Calculated values of electron affinity and band gap for 11 films that contain antimony are collected in the table. The calculations used LDA in CP2K 2026.2. All structures come from an earlier relaxation with PBEsol, a different method.

| crystal | crystal structure | film | electron affinity (eV) | band gap (eV) |
|---|---|---|---|---|
| In3Sb2P(010) | Imm2 | 6.7 Å | 4.69 | 0.24 |
| CaAgSb(010) | Pnma | 6.8 Å | 4.13 | 0.33 |
| AlBSbN(11-20) | R3m | 6.8 Å | 4.19 | 0.33 |
| Al7Sb2As5(110) | – | 14 Å, Sb at the surface | 4.57 | 0.34 |
| AlGaInSb2P(110) | C222_1 | 11.5 Å | 3.89 | 0.70 |
| Al4InSb5(11-20) | R3m | 8.8 Å | 4.26 | 0.72 |
| GaInSb2(11-20) | P3m1 | 8.9 Å | 4.00 | 0.90 |
| Ca2SbCl(11-20) | P3m1 | 11.4 Å | 3.02 | 1.10 |
| Ga2InSbAs2(11-20) | P3m1 | 4.2 Å | 3.86 | 1.28 |
| AlIn2Sb2As(11-20) | P3m1 | 4.4 Å | 3.85 | 1.33 |
| AlInSbN(11-20) | P3m1 | 3.9 Å | 3.83 | 1.46 |

At the top of the range, In3Sb2P(010) reaches an electron affinity of 4.69 eV. At the bottom stands Ca2SbCl(11-20) with 3.02 eV. On the whole, the crystals with a larger band gap are those with a smaller electron affinity, with some exceptions. Compare Al4InSb5(11-20) with CaAgSb(010): Al4InSb5(11-20) has the larger band gap, 0.72 eV against 0.33 eV, and still its electron affinity (4.26 eV) is larger than that of CaAgSb(010) (4.13 eV). In AlIn2Sb2As(11-20) versus Ca2SbCl(11-20) the tendency breaks down too. Although AlIn2Sb2As(11-20) has the larger band gap, at 1.33 eV against 1.10 eV, the electron affinity of AlIn2Sb2As(11-20) (3.85 eV) is larger than that of Ca2SbCl(11-20) (3.02 eV).